Calculations with MACE-MPA-0 in MACE gave the volumes per atom of 15 crystals of space group C222, which are collected in this table. The mean atomic mass in the table was not a result of the calculations but followed from the formula.

```
crystal,mean atomic mass (u),volume per atom (Å³)
Sr3LaSi8,52,22.335
ZrTi2O6,31,22.010
Ga3AsP2,58,21.753
Sc2NbVAl4Sb4,69,19.704
CsRbK2Br2N2O16,31,18.674
Ti2TaAl6,49,16.673
Al8CoNiIr2,60,15.168
Ti2Si3Ge,42,14.542
Zr3TiO8,37,14.191
ZrHf2GeO8,54,13.528
HfTa2VO8,60,13.481
ZrTi2NbO8,34,13.133
Ti8CN3,36,12.961
TiNbGe2O8,35,12.186
ZrHfSi2O8,38,11.643
```

Within this table, no clear connection was found between the mean atomic mass of a crystal and its volume per atom. Of the crystals in the table, 3 contain hafnium. Their volume per atom averaged 12.884 Å³, whereas the others averaged 16.944 Å³.